Calculated lattice parameter c, density and mean nearest-neighbour distance for crystals of space group I4/mmm

This table collects calculated lattice parameter c, density and mean nearest-neighbour distance for 6 crystals of space group I4/mmm. The method throughout is vdW-DF-cx, and the program is Quantum ESPRESSO. The mean atomic mass is not a result of the calculations. It follows directly from the chemical formula.

| crystal | mean atomic mass (u) | c (Å) | density (g/cm³) | mean nearest-neighbour distance (Å) |
|---|---|---|---|---|
| Hf2Nb2PC2N | 76.5 | 9.25 | 9.94 | 2.253 |
| YFe2Si2 | 51.4 | 9.44 | 5.87 | 2.407 |
| YNi2Si2 | 52.5 | 9.45 | 5.96 | 2.433 |
| CaNi2Si2 | 42.7 | 9.60 | 4.73 | 2.443 |
| YPd2Si2 | 71.6 | 9.93 | 7.10 | 2.528 |
| CaAu2Si2 | 98.0 | 9.99 | 8.71 | 2.595 |

Of the crystals listed, CaAu2Si2 has the largest lattice parameter c, at 9.99 Å, and Hf2Nb2PC2N has the smallest lattice parameter c, at 9.25 Å. Sorted by the mean nearest-neighbour distance, the crystals stand in exactly the same order as when sorted by the lattice parameter c, without a single exception.